### Band gap, ionisation energy and electron affinity of films with (100) faces that contain selenium

We consider 11 films with (100) faces that contain selenium. Their band gap, ionisation energy and electron affinity were calculated at the HSEsol level with VASP 6.6.1 and are listed in the table. The crystal structures had been relaxed with PBEsol before these calculations.

```
crystal            crystal structure                     film  band gap (eV)  ionisation energy (eV)  electron affinity (eV)
Pb2SeS(100)                   Pmn2_1                    8.6 Å           1.54                     4.9                    3.40
Ti4SeO7(100)                       –  12 Å, Se at the surface           2.21                     7.2                    4.96
Zn3Hg3Te2Se4(100)                  –  11 Å, Te at the surface           1.17                     5.3                    4.17
Bi2SeO2(100)                  I4/mmm                    7.7 Å           2.11                     5.4                    3.32
Mg2Si2SeO5(100)                    –  12 Å, Se at the surface           1.80                     4.6                    2.84
Sc2GeTe2Se2(100)                Imm2                    8.4 Å           1.00                     4.8                    3.81
ZnHg2Te2Se(100)                 Imm2                    4.4 Å           2.01                     5.6                    3.60
ZnHgSe2(100)                       –  11 Å, Se at the surface           1.66                     6.1                    4.41
Pb4TeSe3(100)                   C2/m                   21.4 Å           0.93                     5.4                    4.49
Ag2Se(100)                P2_12_12_1                    9.0 Å           1.66                     5.9                    4.19
Zn3Hg3Se4S2(100)                   –   11 Å, S at the surface           1.77                     6.3                    4.49
```

A higher ionisation energy is mostly accompanied by a larger electron affinity in this set, though not in every case. An example that departs from the trend is Bi2SeO2(100). Its ionisation energy of 5.4 eV lies above the 4.8 eV of Sc2GeTe2Se2(100), yet its electron affinity is smaller: 3.32 eV against 3.81 eV. The same kind of deviation appears for Ag2Se(100) relative to Pb4TeSe3(100), since Ag2Se(100) combines a higher ionisation energy (5.9 eV, compared with 5.4 eV) with a smaller electron affinity (4.19 eV, compared with 4.49 eV). The highest ionisation energy in the table belongs to Ti4SeO7(100) (7.2 eV), and the lowest to Mg2Si2SeO5(100) (4.6 eV). Zn3Hg3Te2Se4(100) and Bi2SeO2(100) have nearly the same ionisation energy, 5.3 eV and 5.4 eV, but clearly different electron affinities, 4.17 eV and 3.32 eV.